# Calculated maximum zone-centre phonon frequency without LO shift and mean nearest-neighbour distance of crystals of three elements

The table lists the maximum zone-centre phonon frequency without LO shift and mean nearest-neighbour distance of 11 crystals of three elements, calculated with PBEsol in VASP 6.6.1.

| crystal | structure | max. phonon at Γ, no LO shift (cm⁻¹) | mean nearest-neighbour distance (Å) |
|---|---|---|---|
| La2MgTl | Heusler | 186.1 | 3.383 |
| Cd3Te2Se | I4/mmm | 134.4 | 2.869 |
| LuNi2Sn | Heusler | 173.1 | 2.733 |
| Hg2TeSe | I-42d | 166.3 | 2.709 |
| Al3GaSb4 | Cm | 317.4 | 2.660 |
| ScNbSi2 | Pmn2_1 | 430.8 | 2.520 |
| ScTaO4 | Pc | 791.9 | 1.998 |
| K2SiF6 | Fm-3m | 724.4 | 1.967 |
| CdSeO4 | Pmn2_1 | 857.9 | 1.762 |
| HfSi3O8 | Fmm2 | 1178.5 | 1.642 |
| Si3SnO8 | Fmm2 | 1190.2 | 1.636 |

Of the crystals listed, Si3SnO8 has the highest maximum zone-centre phonon frequency without LO shift (1190.2 cm⁻¹) and Cd3Te2Se the lowest (134.4 cm⁻¹). Crystals with a higher maximum zone-centre phonon frequency without LO shift generally have a smaller mean nearest-neighbour distance. Contrary to this tendency, the mean nearest-neighbour distance of La2MgTl (3.383 Å) is larger than that of Hg2TeSe (2.709 Å), even though the maximum zone-centre phonon frequency without LO shift of La2MgTl (186.1 cm⁻¹) is higher than that of Hg2TeSe (166.3 cm⁻¹). The 4 crystals that contain oxygen have a mean maximum zone-centre phonon frequency without LO shift of 1004.6 cm⁻¹, the others a mean of 304.6 cm⁻¹.